**Crystals of the CsCl type that contain silicon compared by density and lattice parameter a**

Below are 6 crystals of the CsCl type that contain silicon. For each, the table gives density and lattice parameter a, calculated with SevenNet-0 in SevenNet.

```
crystal,density (g/cm³),a (Å)
YSi,4.341,3.550
CoSi,6.703,2.783
NiSi,6.222,2.850
PtSi,12.632,3.084
RuSi,8.440,2.940
IrSi,13.627,2.994
```

The largest lattice parameter a belongs to YSi (3.550 Å). The smallest lattice parameter a belongs to CoSi (2.783 Å). In this table, lattice parameter a and density show no clear relation.